The table below lists the gap between filled and empty levels and maximum atomic spin moment I have calculated so far for 6 point defects in crystals that contain nitrogen, using PBEsol in SIESTA 5.4.2. All structures were relaxed beforehand with HSE06, and I kept them fixed for the calculations reported here.

```
crystal   crystal structure                                      defect  gap between filled and empty levels (eV)  max. spin moment of an atom (μB)
Si2N2O               Cmc2_1                   H-doped, cell of 60 atoms                                       0.8                               0.2
MgSiN2               Pna2_1                  Se-doped, cell of 32 atoms                                       0.4                               0.4
AgCSN                  Pnnm                  Sb-doped, cell of 64 atoms                                       0.1                               0.4
HC2N3                Cmc2_1            N interstitial, cell of 49 atoms                                       0.4                               0.5
Si3Sn3N8                 C2  Sn vacancy (site 2 of 2), cell of 27 atoms                                       0.0                               0.7
Ge3N4                P6_3/m                  Fe-doped, cell of 42 atoms                                       0.0                               3.1
```

As far as I can see, the maximum atomic spin moment tends to run against the gap between filled and empty levels: where the gap between filled and empty levels is larger, the maximum atomic spin moment is usually smaller. I note an exception in the N interstitial in HC2N3 compared with Sb-doped AgCSN: its gap between filled and empty levels is larger (0.4 eV versus 0.1 eV), while its maximum atomic spin moment is larger (0.5 μB versus 0.4 μB).